**Calculated band gaps for crystals that contain phosphorus**

For 6 crystals that contain phosphorus, band gaps were calculated with PBE in GPAW, and the table gives the results. All calculations use structures relaxed with r2SCAN. The mean atomic masses are fixed by the formulas and were not calculated.

| crystal | mean atomic mass (u) | band gap (eV) |
|---|---|---|
| BPO4 (P3_121) | 17.6 | 7.531 |
| Al2PO5 (P-1) | 20.6 | 3.674 |
| AlInP2 (Pmn2_1) | 50.9 | 1.546 |
| AlGaSbP (P222_1) | 62.4 | 0.443 |
| TaWMo2P4 (Pmm2) | 85.1 | 0.000 |
| AlBiAsP (P3m1) | 85.5 | 0.000 |

Band gap and mean atomic mass tend to move in opposite directions in this table. PBE usually gives band gaps below the measured values.